Worked example on films that contain silver: electron affinity, band gap and ionisation energy

We calculated the electron affinity, band gap and ionisation energy for 6 films that contain silver with HSE06 in the unnamed plane-wave code. The results are given in the table. We took the crystal structures as previously relaxed with PBEsol.

| crystal | crystal structure | film | electron affinity (eV) | band gap (eV) | ionisation energy (eV) |
|---|---|---|---|---|---|
| Na3LiAgBr2Cl3(100) | Imm2 | 7.9 Å | 2.55 | 3.97 | 6.52 |
| CuAgI2(11-20) | P3m1 | 10.8 Å | 3.18 | 2.71 | 5.89 |
| In2CuAgS4(100) | I-4 | 11.2 Å | 3.86 | 1.83 | 5.68 |
| CoAgO2(11-20) | P6_3/mmc | 7.1 Å | 3.89 | 1.81 | 5.69 |
| GaAgBrN(11-20) | R3m | 8.3 Å | 5.26 | 1.68 | 6.94 |
| ZrInAgTe3(010) | P2_1/m | 4.1 Å | 4.10 | 1.62 | 5.72 |

Crystals with a larger band gap mostly had a smaller electron affinity, though the tendency was not strict. Comparing GaAgBrN(11-20) with ZrInAgTe3(010) gave a counterexample. The band gap of GaAgBrN(11-20), 1.68 eV, was larger than that of ZrInAgTe3(010), 1.62 eV, whereas its electron affinity, 5.26 eV, was larger than the 4.10 eV found for ZrInAgTe3(010). Of all entries, GaAgBrN(11-20) had the largest electron affinity (5.26 eV) and Na3LiAgBr2Cl3(100) the smallest electron affinity (2.55 eV).